The elastic constant C44, shear modulus and elastic constant C12 of crystals of space group R-3m that contain nickel

Below are calculated elastic constant C44, shear modulus and elastic constant C12 for 14 crystals of space group R-3m that contain nickel. The calculations used EAM and ran in LAMMPS 22 Jul 2025. Unlike the other values, the mean atomic mass is fixed by the formula alone.

| crystal | C44 (GPa) | mean atomic mass (u) | shear modulus (GPa) | C12 (GPa) |
|---|---|---|---|---|
| Al5Ni2 | 51.70 | 36 | 49.37 | 81.9 |
| CoNiCu2 | 58.28 | 61 | 68.00 | 98.0 |
| Fe4Ni3 | 41.89 | 57 | 46.26 | 99.0 |
| Co2Ni2Ag | 49.22 | 69 | 53.65 | 105.3 |
| Fe2Co3Ni3 | 39.63 | 58 | 36.92 | 112.9 |
| Zr2FeNi3 | 61.17 | 69 | 73.22 | 115.2 |
| Co2NiCu | 57.59 | 60 | 67.85 | 116.2 |
| Co2Ni2Cu | 60.54 | 60 | 71.42 | 117.9 |
| Fe2Ni5 | 76.42 | 58 | 76.60 | 121.0 |
| Fe2Ni2Pt | 42.87 | 85 | 47.92 | 126.7 |
| Fe3Ni4Pt | 49.31 | 75 | 57.73 | 128.3 |
| Ni6Pt | 64.12 | 78 | 71.96 | 133.5 |
| Ni4Pt | 61.17 | 86 | 67.25 | 137.8 |
| CoNiPt2 | 57.25 | 127 | 62.58 | 185.0 |

- The elastic constant C12 and the mean atomic mass tend to rise together. Where the elastic constant C12 is higher, the mean atomic mass is usually higher too.
- Not every crystal fits. Fe2Ni5 has a higher elastic constant C12 than Co2Ni2Ag, 121.0 GPa against 105.3 GPa. Yet its mean atomic mass is lower, 58 u against 69 u.
- Likewise, compare Fe2Co3Ni3 with CoNiCu2. The elastic constant C12 is 112.9 GPa for Fe2Co3Ni3 and 98.0 GPa for CoNiCu2. The mean atomic mass is 58 u for Fe2Co3Ni3 and 61 u for CoNiCu2. Here the crystal with the higher elastic constant C12 has the mean atomic mass that is lower.
- On average, the elastic constant C12 is 142.3 GPa for the 5 crystals that contain platinum, and 107.5 GPa for the others.